For 16 films that contain oxygen, we calculated the electron affinity and ionisation energy with LDA in Quantum ESPRESSO 7.5, and the results are collected in the table below.

| crystal | crystal structure | film | electron affinity (eV) | ionisation energy (eV) |
|---|---|---|---|---|
| LaYO3(001) | C2/m | 5.7 Å | 1.89 | 5.23 |
| InGaZnO4(11-20) | R3m | 4.9 Å | 4.91 | 6.06 |
| Ag2O(111) | Pn-3m | 8.0 Å | 4.78 | 5.40 |
| RbScO2(11-20) | R-3m | 6.4 Å | 1.36 | 4.10 |
| Sr2ZrTiO6(100) | I4/m | 5.6 Å | 2.08 | 5.73 |
| GeO2(0001) | P3_221 | 9.4 Å | 5.40 | 8.39 |
| ScInCu2O4(11-20) | P-3m1 | 6.4 Å | 4.17 | 4.81 |
| InHO2(100) | Pmn2_1 | 9.8 Å | 4.98 | 6.80 |
| Ta2O5(010) | Cmmm | 12.9 Å | 5.01 | 5.91 |
| Al3InO6(0001) | – | 9 Å, In at the surface | 2.75 | 4.78 |
| HfO2(100) | P4_2/nmc | 8.8 Å | 2.10 | 5.39 |
| Ag6SeO2(111) | – | 8 Å, Se at the surface | 4.50 | 5.47 |
| GaCuO2(10-10) | P6_3/mmc | 5.1 Å | 4.45 | 5.31 |
| Li3AlGa2O6(100) | C2/m | 8.6 Å | 3.36 | 5.52 |
| LaYSc2O6(010) | Cm | 6.8 Å | 2.02 | 4.73 |
| LiNbO3(0001) | R-3 | 4.6 Å | 2.84 | 6.94 |

At 8.39 eV, the ionisation energy of GeO2(0001) is the highest in the table. That of RbScO2(11-20), 4.10 eV, is the lowest. There is a clear tendency for the electron affinity to be larger in crystals whose ionisation energy is higher.

For Sr2ZrTiO6(100) and ScInCu2O4(11-20), the trend does not hold: the ionisation energy is 5.73 eV for Sr2ZrTiO6(100) and 4.81 eV for ScInCu2O4(11-20), whereas the electron affinity is 2.08 eV and 4.17 eV, respectively, so the electron affinity of Sr2ZrTiO6(100) is smaller. Nor does the tendency hold for LiNbO3(0001) and Ag2O(111). Here the ionisation energy of LiNbO3(0001), 6.94 eV, is higher than the 5.40 eV of Ag2O(111), but the corresponding electron affinity values are 2.84 eV and 4.78 eV, so the electron affinity of LiNbO3(0001) is smaller. Of the crystals in the table, 3 contain scandium. Their mean ionisation energy is 4.55 eV, whereas that of the others is 5.92 eV. HfO2(100) and GaCuO2(10-10) have nearly the same ionisation energy (5.39 eV and 5.31 eV) but clearly different electron affinities (2.10 eV and 4.45 eV).